A table of density of states near the Fermi level and Fermi velocity for crystals of space group R3m that contain carbon

The table lists the density of states near the Fermi level and Fermi velocity of 8 crystals of space group R3m that contain carbon, which I calculated with r2SCAN+rVV10 in VASP 6.6.1. I used structures that had been relaxed beforehand with PBE. Unlike the other columns, the mean atomic mass follows directly from the formula.

<table>
<tr><th>crystal</th><th>mean atomic mass (u)</th><th>DOS within 0.2 eV of the Fermi level (states/eV per atom)</th><th>mean Fermi velocity (×10⁵ m/s)</th></tr>
<tr><td>TiWCN</td><td>64.43</td><td>0.3</td><td>6.53</td></tr>
<tr><td>TiMoCN</td><td>42.46</td><td>0.4</td><td>5.49</td></tr>
<tr><td>TaNbSiC</td><td>78.49</td><td>0.7</td><td>5.14</td></tr>
<tr><td>HfTaSiC</td><td>99.88</td><td>0.6</td><td>4.54</td></tr>
<tr><td>VWCO</td><td>65.70</td><td>0.4</td><td>4.52</td></tr>
<tr><td>TiCrCN</td><td>31.47</td><td>0.4</td><td>3.79</td></tr>
<tr><td>VWPC</td><td>69.44</td><td>0.5</td><td>3.62</td></tr>
<tr><td>NbSiC2</td><td>36.25</td><td>0.4</td><td>3.41</td></tr>
</table>

Of all entries, TiWCN shows the highest Fermi velocity, at 6.53 ×10⁵ m/s, while the lowest Fermi velocity belongs to NbSiC2, at 3.41 ×10⁵ m/s. In this table I see no clear relation between the mean atomic mass and the Fermi velocity. In the series TiCrCN 3.79 ×10⁵ m/s, TiMoCN 5.49 ×10⁵ m/s, TiWCN 6.53 ×10⁵ m/s, where one element moves down a group, the Fermi velocity rises at each step.